Calculated volume per atom and Debye temperature for crystals that contain oxygen

Using UPET with PET-MAD-S 1.6+D3(BJ), the volume per atom and Debye temperature were calculated for 14 crystals that contain oxygen. The table shows the results. The mean atomic mass is not a result of the calculations. It follows directly from the formula.

```
crystal            structure  volume per atom (Å³)  mean atomic mass (u)  elastic Debye temperature (K)
HfSi3O8                 P2/m                  8.84                  32.6                            867
TiO2                    Pa-3                  9.47                  26.6                            789
SrTiO3      cubic perovskite                 11.80                  36.7                            693
KCoO2                   R-3m                 10.89                  32.5                            632
GeSnO4               P-42_1m                 10.58                  42.6                            627
HfSiSn2O8               Cmmm                 10.95                  47.7                            614
SnO2                    Pa-3                 10.96                  50.2                            590
SiSn2PbO8               Cmmm                 11.27                  50.1                            548
Sc3Ga3WO12                R3                 10.76                  37.9                            539
ZnO                 wurtzite                 11.68                  40.7                            389
ZnO                 P4_2/mnm                 12.18                  40.7                            357
Ti2SnPbO6               I4mm                 12.91                  51.8                            350
ZrHfMo4O16              C2/m                 14.59                  41.3                            326
Ba3WO6                   R-3                 18.23                  69.2                            257
```

A higher Debye temperature mostly goes with a smaller volume per atom in this table. The tendency does not hold for SrTiO3 and Sc3Ga3WO12: SrTiO3 has the higher Debye temperature, 693 K against 539 K, but a larger volume per atom, 11.80 Å³ against 10.76 Å³. For the 3 crystals that contain silicon, the Debye temperature averages 676 K. The other crystals average 504 K.